For 6 crystals with the cubic perovskite structure that contain oxygen, density and lattice parameter a as calculated with PBE+U using GPAW 26.7.0.

```
crystal  density (g/cm³)  a (Å)
AgWO3              9.279  3.932
CuWO3              8.306  3.894
SrHfO3             7.265  4.156
NaWO3              7.082  3.909
LiWO3              6.738  3.890
SrTiO3             4.972  3.942
```

Here, knowing density says little about lattice parameter a. SrHfO3 tops the table in lattice parameter a with 4.156 Å, and LiWO3 comes last with 3.890 Å.